**Crystals of space group Cm: band gap, effective hole mass and effective electron mass**

For 6 crystals of space group Cm we calculated the band gap, effective hole mass and effective electron mass with optB86b-vdW, running VASP, and the results are summarised below. Relaxation of the structures had been done with PBEsol ahead of these runs.

| crystal | band gap (eV) | hole mass (mₑ) | electron mass (mₑ) |
|---|---|---|---|
| AlGaO3 | 3.34 | 3.8 | 0.33 |
| Al2GaInO6 | 2.80 | 3.3 | 0.31 |
| Li4SiGeO6 | 4.28 | 2.7 | 0.58 |
| Al4GaInN6 | 2.37 | 0.9 | 0.27 |
| AlGa4InN6 | 1.45 | 0.5 | 0.17 |
| Mg3Cd4Te6Se | 1.24 | 0.3 | 0.12 |

The largest effective electron mass belongs to Li4SiGeO6 (0.58 mₑ), the smallest effective electron mass to Mg3Cd4Te6Se (0.12 mₑ). Sorted by band gap, the crystals fall in exactly the same order as when sorted by effective electron mass. The mean effective electron mass is 0.41 mₑ for the 3 crystals that contain oxygen and 0.19 mₑ for the others.